Table of distance to the site's neighbours, substitution energy and change in volume per atom for platinum-doped crystals

The table lists the distance to the site's neighbours, substitution energy and change in volume per atom of 7 platinum-doped crystals, as calculated with SevenNet-l3i5 in SevenNet.

| crystal | crystal structure | defect | mean distance to neighbours (Å) | substitution energy (eV) | change in volume (%) |
|---|---|---|---|---|---|
| Ta2AgSb3 | P-4m2 | Pt-doped, cell of 24 atoms | 2.806 | −1.3 | −0.18 |
| Zr2Au | I4/mmm | Pt-doped, cell of 27 atoms | 3.098 | −0.7 | −0.36 |
| Co | fcc | Pt-doped, cell of 27 atoms | 2.553 | −0.2 | 2.38 |
| Co2Ni3Si10 | Immm | Pt-doped, cell of 30 atoms | 2.479 | −0.1 | 2.07 |
| VIr3 | Cu3Au type | Pt-doped, cell of 32 atoms | 2.726 | 0.0 | 0.16 |
| CoSi2 | fluorite | Pt-doped, cell of 24 atoms | 2.533 | 0.8 | 1.64 |
| CoSi | CsCl type | Pt-doped, cell of 32 atoms | 2.525 | 1.4 | 2.71 |

The largest distance to the site's neighbours in the table is found for Pt-doped Zr2Au (3.098 Å), the smallest for Pt-doped Co2Ni3Si10 (2.479 Å). Crystals with a larger distance to the site's neighbours mostly have a smaller change in volume per atom. Not all crystals follow this pattern. For Pt-doped Co, the distance to the site's neighbours is 2.553 Å and thus larger than the 2.479 Å of Pt-doped Co2Ni3Si10, while the change in volume per atom of Pt-doped Co (2.38 %) is larger than that of Pt-doped Co2Ni3Si10 (2.07 %). Among the listed crystals, 4 contain cobalt. Their mean distance to the site's neighbours is 2.522 Å, compared with 2.877 Å for the rest.